**Worked example: mean nearest-neighbour distance and surface energy of films that contain aluminium**

The following table contains calculated values of mean nearest-neighbour distance and surface energy for 16 films that contain aluminium. The calculations were carried out in UPET with PET-MAD-S 1.6.

| crystal | crystal structure | film | mean nearest-neighbour distance (Å) | surface energy (J/m²) |
|---|---|---|---|---|
| AlN(110) | rock salt | 10.1 Å | 1.958 | 3.4 |
| AlBN2(010) | Cm | 4.0 Å | 1.515 | 2.8 |
| VAl(110) | P4/mmm | 7.6 Å | 2.597 | 1.9 |
| Ti4Al3(0001) | P6_3/m | 6.7 Å | 2.739 | 1.8 |
| ZrAl2(10-10) | P6_3/mmc | 13.7 Å | 2.748 | 1.8 |
| AlCu3(110) | Fm-3m | 8.3 Å | 2.467 | 1.6 |
| Al4CuPt(101) | P4/mmm | 6.7 Å | 2.463 | 1.3 |
| Th2Al(101) | I4/mcm | 9.0 Å | 3.043 | 1.3 |
| MgAl7(11-20) | R-3m | 5.8 Å | 2.775 | 0.9 |
| GaAlP2(11-20) | P3m1 | 9.6 Å | 2.334 | 0.9 |
| LiAl3(111) | Cu3Au type | 20.9 Å | 2.811 | 0.8 |
| AlInCu(110) | Fmmm | 8.8 Å | 2.519 | 0.8 |
| AlSb(110) | zinc blende | 6.5 Å | 2.652 | 0.7 |
| AlGaSbAs(11-20) | R3m | 8.4 Å | 2.490 | 0.6 |
| AlAgSe2(110) | I-42d | 6.4 Å | 2.399 | 0.4 |
| AlAgSeS(010) | Cc | 4.2 Å | 2.328 | 0.4 |

If the surface energy and the mean nearest-neighbour distance of the crystals are compared, no clear pattern is found.